The table below gives calculated lattice parameter c, density, mean nearest-neighbour distance and formation energy for 6 crystals of space group P-42_1m, obtained with LAK as implemented in VASP.

| crystal | c (Å) | density (g/cm³) | mean nearest-neighbour distance (Å) | formation energy (eV/atom) |
|---|---|---|---|---|
| Sr2MgSi2O7 | 5.1908 | 3.65 | 1.8073 | -3.304 |
| Sr2CdSi2O7 | 5.2039 | 4.18 | 1.8265 | -2.993 |
| SiGeO4 | 5.5896 | 5.24 | 1.7927 | -2.334 |
| TiSiO4 | 5.7259 | 4.20 | 1.8060 | -3.038 |
| SnSiO4 | 5.9246 | 5.88 | 1.8334 | -2.318 |
| ZrSiO4 | 6.0541 | 4.90 | 1.8355 | -3.124 |

There is a broad tendency for a larger lattice parameter c to go with a higher density. One counter-example is TiSiO4, whose lattice parameter c of 5.7259 Å is larger than the 5.5896 Å of SiGeO4. Even so, its density is lower, at 4.20 g/cm³ compared with 5.24 g/cm³. ZrSiO4 has the largest lattice parameter c of all entries, at 6.0541 Å. At the other end is Sr2MgSi2O7, with 5.1908 Å.